For 7 sheets that contain selenium we calculated the density of states near the Fermi level and layer spacing with r2SCAN+D3(BJ) in GPAW, and the table collects the results.

```json
[
  {"crystal": "GaIn2SeS3", "form": "2 layers", "DOS within 0.2 eV of the Fermi level (states/eV per atom)": 0.42, "layer spacing (Å)": 12.8225},
  {"crystal": "CdSnTeSe", "form": "2 layers", "DOS within 0.2 eV of the Fermi level (states/eV per atom)": 0.14, "layer spacing (Å)": 8.1998},
  {"crystal": "TiSe2", "form": "parallel, Se over Se", "DOS within 0.2 eV of the Fermi level (states/eV per atom)": 0.25, "layer spacing (Å)": 6.6490},
  {"crystal": "GeTeSe", "form": "2 layers", "DOS within 0.2 eV of the Fermi level (states/eV per atom)": 0.49, "layer spacing (Å)": 6.5871},
  {"crystal": "TaMoSe4", "form": "2 layers", "DOS within 0.2 eV of the Fermi level (states/eV per atom)": 0.52, "layer spacing (Å)": 6.3891},
  {"crystal": "VSe2", "form": "3 layers", "DOS within 0.2 eV of the Fermi level (states/eV per atom)": 0.78, "layer spacing (Å)": 6.1989},
  {"crystal": "NbSnSe4", "form": "2 layers", "DOS within 0.2 eV of the Fermi level (states/eV per atom)": 0.43, "layer spacing (Å)": 6.0573}
]
```

In general, a higher density of states near the Fermi level comes with a smaller layer spacing in this table, with some exceptions. TaMoSe4 and NbSnSe4 go against the trend. TaMoSe4 has the higher density of states near the Fermi level of the two (0.52 states/eV per atom versus 0.43 states/eV per atom), but its layer spacing of 6.3891 Å is larger than the 6.0573 Å we get for NbSnSe4. The layer spacing spans from 6.0573 Å for NbSnSe4 up to 12.8225 Å for GaIn2SeS3.